## Computed values for crystals that contain chromium: minimum optical phonon frequency, maximum zone-centre phonon frequency without LO shift and mean nearest-neighbour distance

The table lists the minimum optical phonon frequency, maximum zone-centre phonon frequency without LO shift and mean nearest-neighbour distance of 11 crystals that contain chromium. All values were calculated with PBEsol in VASP.

```
crystal     structure  min. optical phonon at Γ (cm⁻¹)  max. phonon at Γ, no LO shift (cm⁻¹)  mean nearest-neighbour distance (Å)
CrC2           P6_422                          −474.46                                 734.1                               1.9782
NbCrC            P3m1                           218.35                                 670.4                               2.0320
NbCrN2         P4/mmm                            46.32                                 540.6                               2.1086
K3LiCr2O8       P-3m1                            40.50                                 986.2                               1.9071
Cr3AlN          Pm-3m                           145.86                                 680.6                               2.0482
TiCrH            Amm2                           178.46                                1798.2                               1.8242
CrRh3      Cu3Au type                           168.59                                 235.8                               2.6436
TiCrN2           Pmm2                           283.55                                 685.0                               2.0346
Cr2SeS           P3m1                            31.20                                 309.0                               2.3781
NaCrS2           R-3m                           141.72                                 321.5                               2.5055
CrMoSiC           R3m                           127.72                                 677.3                               2.1381
```

A tendency is seen between maximum zone-centre phonon frequency without LO shift and mean nearest-neighbour distance. Where the maximum zone-centre phonon frequency without LO shift is higher, the mean nearest-neighbour distance is mostly smaller. Cr3AlN is an exception. Its maximum zone-centre phonon frequency without LO shift is higher than that of NbCrC (680.6 cm⁻¹ against 670.4 cm⁻¹). Yet its mean nearest-neighbour distance, 2.0482 Å, is larger than that of NbCrC, 2.0320 Å. The mean nearest-neighbour distance ranges from 1.8242 Å for TiCrH to 2.6436 Å for CrRh3. A negative frequency in this table is to be read as an imaginary one. Its presence shows that the structure is not stable in this form.